We report the maximum atomic spin moment and band gap of 16 crystals that contain manganese, calculated at the HSE06 level with VASP. Prior to these calculations, the geometries were relaxed using PBE. Mean atomic mass is derived from composition, not from the calculations.

| crystal | structure | max. spin moment of an atom (μB) | mean atomic mass (u) | band gap (eV) |
|---|---|---|---|---|
| MnO2 | fluorite | 3.812 | 29 | 0.00 |
| LiMn2Se4 | spinel | 3.999 | 62 | 0.00 |
| MnGeS2 | C2/m | 4.456 | 48 | 1.33 |
| Mn3S4 | Fd-3m | 4.383 | 42 | 0.00 |
| K2MnTe2 | Ibam | 4.454 | 78 | 2.58 |
| LiMnF3 | R-3 | 4.630 | 24 | 5.17 |
| MnCu2SnSe4 | Amm2 | 4.429 | 77 | 0.00 |
| ZrMnO3 | R3c | 4.533 | 39 | 4.61 |
| MnCdTe2 | I-42d | 4.510 | 106 | 1.51 |
| MgMnF4 | Cmmm | 4.649 | 26 | 5.15 |
| MnTe | rock salt | 4.527 | 91 | 0.00 |
| MnPtSb | half-Heusler | 4.311 | 124 | 0.00 |
| TiMnO3 | R3c | 4.543 | 30 | 2.68 |
| Ti2MnNiO6 | R3 | 4.523 | 31 | 2.77 |
| MnGa2Se4 | I-42m | 4.444 | 73 | 1.80 |
| Mn2TeO | P-6m2 | 4.331 | 63 | 0.00 |

- The largest maximum atomic spin moment in the table belongs to MgMnF4 (4.649 μB), the smallest to MnO2 (3.812 μB).
- A larger maximum atomic spin moment mostly goes with a larger band gap, though not in every case.
- This does not hold for MnTe and MnGa2Se4: MnTe has the larger maximum atomic spin moment (4.527 μB against 4.444 μB), but its band gap is smaller (0.00 eV against 1.80 eV).
- Despite similar maximum atomic spin moments, 4.527 μB for MnTe and 4.543 μB for TiMnO3, their band gaps differ clearly: 0.00 eV against 2.68 eV.